**Table of distance to the site's neighbours, change in volume per atom and substitution energy for bismuth-doped crystals**

The table lists the distance to the site's neighbours, change in volume per atom and substitution energy of 8 bismuth-doped crystals, calculated with MACE-MPA-0+D3(BJ) in MACE.

| crystal | crystal structure | defect | mean distance to neighbours (Å) | change in volume (%) | substitution energy (eV) |
|---|---|---|---|---|---|
| SiGe5N8 | Pm | Bi-doped, cell of 28 atoms | 2.11 | 4.89 | 3.79 |
| Si3N4 | Fd-3m | Bi-doped, cell of 28 atoms | 2.15 | 6.13 | 8.95 |
| Mg2GeO4 | spinel | Bi-doped, cell of 56 atoms | 2.17 | 3.00 | 2.43 |
| FeAg2SnS4 | Fmm2 | Bi-doped, cell of 32 atoms | 2.68 | 0.75 | 0.62 |
| WSeS | P-6m2 | Bi-doped, cell of 24 atoms | 2.69 | 4.36 | 4.78 |
| GaInTeSe | Cm | Bi-doped, cell of 32 atoms | 2.82 | −0.17 | 0.95 |
| HfPtSnSe6 | P3m1 | Bi-doped, cell of 36 atoms | 2.84 | −0.76 | 0.78 |
| MgSe | wurtzite | Bi-doped, cell of 48 atoms | 2.86 | 0.57 | 3.00 |

Bi-doped MgSe has the largest distance to the site's neighbours in the table (2.86 Å). The smallest distance to the site's neighbours is found for Bi-doped SiGe5N8 (2.11 Å). There is a general tendency for the distance to the site's neighbours to be smaller where the change in volume per atom is larger. Compare Bi-doped Si3N4 (change in volume per atom 6.13 %, distance to the site's neighbours 2.15 Å) with Bi-doped SiGe5N8 (change in volume per atom 4.89 %, distance to the site's neighbours 2.11 Å). The change in volume per atom is larger for Bi-doped Si3N4, but the distance to the site's neighbours is larger, contrary to the tendency. The 4 crystals that contain selenium have a mean distance to the site's neighbours of 2.80 Å. For the others the mean is 2.28 Å.